Crystals that contain gold compared by density and mean nearest-neighbour distance

This section collects density and mean nearest-neighbour distance for 6 crystals that contain gold. The values are results of r2SCAN-L calculations carried out with VASP 6.6.1. The mean atomic mass listed in the table is not a calculated result. It follows directly from the chemical formula.

<table>
<tr><th>crystal</th><th>density (g/cm³)</th><th>mean atomic mass (u)</th><th>mean nearest-neighbour distance (Å)</th></tr>
<tr><td>AuBi (NiAs type)</td><td>12.9</td><td>202.97</td><td>2.924</td></tr>
<tr><td>AuPd (Fd-3m)</td><td>15.0</td><td>151.69</td><td>2.794</td></tr>
<tr><td>AuPd (P-3m1)</td><td>15.0</td><td>151.69</td><td>2.744</td></tr>
<tr><td>AuPd (R-3m)</td><td>15.0</td><td>151.69</td><td>2.729</td></tr>
<tr><td>InAuPd2Sn (P3m1)</td><td>10.8</td><td>128.67</td><td>2.718</td></tr>
<tr><td>AgAuPd2Sn (P3m1)</td><td>10.9</td><td>127.28</td><td>2.717</td></tr>
</table>

At the upper end of the mean nearest-neighbour distance column stands AuBi with 2.924 Å. At the lower end stands AgAuPd2Sn with 2.717 Å. The mean nearest-neighbour distance and the mean atomic mass tend to rise together: a larger mean nearest-neighbour distance usually comes with a higher mean atomic mass.